## Worked example: formation energy, density and mean nearest-neighbour distance of crystals of space group R3m

For 14 crystals of space group R3m, the formation energy, density and mean nearest-neighbour distance are given in the following table. The values were obtained from calculations with SevenNet-l3i5 in SevenNet.

| crystal | formation energy (eV/atom) | density (g/cm³) | mean nearest-neighbour distance (Å) |
|---|---|---|---|
| HfNbPb2O6 | −2.2230 | 9.09 | 2.1422 |
| Lu2YAlN4 | −1.5705 | 8.64 | 2.3013 |
| MgZn3GeO6 | −1.5460 | 5.04 | 1.9822 |
| Cs2RhI3Cl3 | −1.1093 | 4.08 | 2.8094 |
| Mg2Cd3Te5 | −0.6356 | 4.76 | 2.8399 |
| Cd5Te2Se2S | −0.5457 | 5.29 | 2.6902 |
| Al4InP5 | −0.5444 | 2.88 | 2.3934 |
| CrCuS2 | −0.5407 | 4.54 | 2.2938 |
| Co2NiPtSi8 | −0.4634 | 6.05 | 2.3022 |
| Al4Sb2AsP | −0.3190 | 3.65 | 2.5257 |
| TaNb5Fe7 | −0.1822 | 9.31 | 2.5760 |
| Ga2In2Sb3P | −0.1507 | 5.20 | 2.6218 |
| InAg3Au | 0.0194 | 10.98 | 2.9282 |
| Si2GeSn | 0.0817 | 4.18 | 2.4821 |

The lowest density in this set, 2.88 g/cm³, belongs to Al4InP5, and the highest density, 10.98 g/cm³, belongs to InAg3Au. The mean nearest-neighbour distance does not follow the density in any clear way for the crystals listed here. For the 3 crystals that contain phosphorus, the density averages 3.91 g/cm³. The remaining crystals average 6.54 g/cm³.